The Fermi velocity and density of states near the Fermi level of the 15 crystals of space group P4/mmm in the following table are calculated values, obtained with PBE as implemented in VASP 6.6.1. The geometries were taken from an earlier relaxation with PBEsol. The mean atomic mass needs no calculation of the crystal and is obtained from the formula alone.

| crystal | mean atomic mass (u) | mean Fermi velocity (×10⁵ m/s) | DOS within 0.2 eV of the Fermi level (states/eV per atom) |
|---|---|---|---|
| TaAl | 104.0 | 6.1 | 0.4 |
| TaNbN2 | 75.5 | 8.7 | 0.4 |
| InPbTe2 | 144.3 | 5.7 | 0.4 |
| LuPtSn2 | 151.9 | 7.0 | 0.5 |
| LuCd2Pt | 148.7 | 6.5 | 0.5 |
| LuGa2Pt | 127.4 | 7.3 | 0.5 |
| TiVCN | 31.2 | 4.8 | 0.5 |
| Al2CoNi | 42.9 | 3.6 | 0.6 |
| ZnCo2Sn | 75.5 | 3.0 | 0.6 |
| HfCo2Si | 81.1 | 2.9 | 0.7 |
| TiRu2W | 108.5 | 4.5 | 0.7 |
| Fe2CoPd | 69.3 | 3.3 | 0.7 |
| TiCu2Au | 93.0 | 2.6 | 0.8 |
| CoCuW2 | 122.5 | 3.6 | 0.9 |
| TiCu2Pd | 70.3 | 1.9 | 1.4 |

There is a general tendency for the density of states near the Fermi level to be lower in crystals whose Fermi velocity is higher. The tendency does not hold for every pair. LuGa2Pt has the higher Fermi velocity (7.3 ×10⁵ m/s against 5.7 ×10⁵ m/s for InPbTe2), yet its density of states near the Fermi level of 0.5 states/eV per atom is higher than that of InPbTe2, at 0.4 states/eV per atom. CoCuW2 and HfCo2Si likewise depart from the tendency, since CoCuW2 has the higher Fermi velocity (3.6 ×10⁵ m/s versus 2.9 ×10⁵ m/s) while its density of states near the Fermi level of 0.9 states/eV per atom is higher than the 0.7 states/eV per atom found for HfCo2Si.